### Results for films that contain oxygen: band gap and ionisation energy

Calculations with PBE in GPAW 26.7.0 provided the band gap and ionisation energy of the 14 films that contain oxygen collected in the following table. Prior to these calculations, the structures were relaxed with PBEsol.

| crystal | crystal structure | film | band gap (eV) | ionisation energy (eV) |
|---|---|---|---|---|
| NbNO(100) | I4_1md | 5.9 Å | 1.26 | 6.20 |
| MgZnO2(001) | I4_1/amd | 10.6 Å | 1.44 | 4.46 |
| Hf2SO3(100) | – | 10 Å, S at the surface | 1.52 | 6.56 |
| In2O3(0001) | R-3c | 7.3 Å | 1.69 | 6.86 |
| CaSb2O6(11-20) | P-31m | 10.5 Å | 1.76 | 7.07 |
| ScGa2InO6(10-10) | P-3m1 | 11.5 Å | 1.89 | 6.47 |
| BaO(001) | rock salt | 8.4 Å | 1.96 | 3.08 |
| MgO(110) | rock salt | 22.3 Å | 2.21 | 4.63 |
| TiO2(001) | – | 9 Å, O at the surface | 2.69 | 6.61 |
| ZrSiO4(100) | I-4m2 | 5.6 Å | 3.23 | 5.84 |
| GaPO4(100) | I-4 | 7.4 Å | 3.23 | 8.20 |
| ZrHfO4(010) | P2_1/m | 7.1 Å | 3.52 | 5.78 |
| HfO2(001) | rutile | 6.4 Å | 4.19 | 6.47 |
| Li2CO3(001) | C2/c | 8.4 Å | 5.06 | 6.04 |

The highest ionisation energy in the table belongs to GaPO4(100), with 8.20 eV. The lowest ionisation energy is that of BaO(001), with 3.08 eV. No evident connection between the ionisation energy and the band gap can be discerned in these data. Hf2SO3(100) and HfO2(001) have nearly the same ionisation energy, 6.56 eV and 6.47 eV, yet their band gaps differ clearly, at 1.52 eV and 4.19 eV.